Calculated mean nearest-neighbour distance and maximum zone-centre phonon frequency without LO shift of crystals of space group R-3m that contain oxygen

The table lists the mean nearest-neighbour distance and maximum zone-centre phonon frequency without LO shift of 12 crystals of space group R-3m that contain oxygen. All values were calculated with r2SCAN in VASP 6.6.1.

| crystal | mean nearest-neighbour distance (Å) | max. phonon at Γ, no LO shift (cm⁻¹) |
|---|---|---|
| KCoO2 | 2.117 | 587.3 |
| CoAgO2 | 2.078 | 573.9 |
| Mg3Cd2O5 | 2.170 | 622.5 |
| KGdO2 | 2.460 | 466.3 |
| SrHgO2 | 2.119 | 654.6 |
| Al2CO | 1.948 | 789.4 |
| InAuO2 | 2.085 | 643.9 |
| InAgO2 | 2.108 | 610.3 |
| CrAuO2 | 2.019 | 652.5 |
| KCrO2 | 2.187 | 561.3 |
| KLaO2 | 2.560 | 420.5 |
| HgPbO2 | 2.130 | 628.5 |

There is a broad trend in the table. A higher maximum zone-centre phonon frequency without LO shift tends to go with a smaller mean nearest-neighbour distance, though not in every case. Compare SrHgO2 with CoAgO2. With 654.6 cm⁻¹ against 573.9 cm⁻¹, SrHgO2 has the higher maximum zone-centre phonon frequency without LO shift. Its mean nearest-neighbour distance, however, is larger, at 2.119 Å against 2.078 Å. The tendency also fails for Mg3Cd2O5 and KCoO2. With 622.5 cm⁻¹ against 587.3 cm⁻¹, Mg3Cd2O5 has the higher maximum zone-centre phonon frequency without LO shift, but its mean nearest-neighbour distance is larger: 2.170 Å compared with 2.117 Å for KCoO2. The mean nearest-neighbour distance is largest for KLaO2, at 2.560 Å, and smallest for Al2CO, at 1.948 Å.